The net spin moment per atom and density of states near the Fermi level given here for 13 crystals that contain oxygen are results of PBE calculations run in Quantum ESPRESSO.

```
crystal            net moment per atom (μB)  DOS within 0.2 eV of the Fermi level (states/eV per atom)
Fe2RuSbO6 (R3)                        0.098                                                      0.524
Ba2CoMoO6 (Fm-3m)                     0.300                                                      0.462
LuFeBiO (P4/nmm)                      0.684                                                      0.251
VBiO3 (P4mm)                          0.368                                                      0.404
Lu2VCrO6 (P4/mmm)                     0.475                                                      0.298
ZrRuPb2O6 (C2/m)                      0.200                                                      0.297
CaFeO2 (P4/mmm)                       0.787                                                      0.435
Ba2TaRuO6 (Fm-3m)                     0.100                                                      0.349
Na2CoNiO4 (P-3m1)                     0.126                                                      0.378
YScTi2O6 (P3m1)                       0.200                                                      0.413
BaCaRu2O6 (I-42m)                     0.392                                                      0.404
TiTaO4 (I-4m2)                        0.131                                                      0.692
GeFe2O4 (I-42m)                       1.143                                                      0.668
```

Sorting by the density of states near the Fermi level gives no clear order in the net spin moment per atom.